Surface energy and ionisation energy of films that contain oxygen

This table holds the surface energy and ionisation energy that I calculated for 14 films that contain oxygen. The calculations were done with r2SCAN in GPAW.

```
crystal        crystal structure    film  surface energy (J/m²)  ionisation energy (eV)
Cs2O(11-20)                 R-3m   6.2 Å                    0.2                     2.3
AlPO4(110)                C222_1   5.1 Å                    0.7                     8.8
In2O3(100)                  C2/m  17.4 Å                    1.0                     6.5
Au2O3(010)                  Fdd2   6.4 Å                    1.4                     6.7
HfSnO4(110)               I4_1md   9.6 Å                    1.5                     8.2
AlInO3(11-20)                R3c   5.2 Å                    1.4                     6.6
MgHf2O5(001)                Cmcm  15.5 Å                    1.9                     5.7
ZrGeO4(010)               P2_1/c   9.3 Å                    1.2                     7.9
YNbO4(001)                  P2/c   7.9 Å                    1.0                     7.5
SiGeO4(010)                   Pc  21.2 Å                    1.7                     8.3
NaMoO3F(010)              P2_1/m   7.4 Å                    0.4                     8.5
Sr2MgWO6(100)               I4/m   5.6 Å                    1.2                     5.0
BiPO4(001)                  Cmcm   3.6 Å                    0.4                     7.4
BaO(001)               rock salt   8.4 Å                    0.4                     3.2
```

The largest value of surface energy in this set, 1.9 J/m², is that of MgHf2O5(001). The smallest, 0.2 J/m², is that of Cs2O(11-20). In this table, knowing the surface energy of a crystal tells me little about its ionisation energy.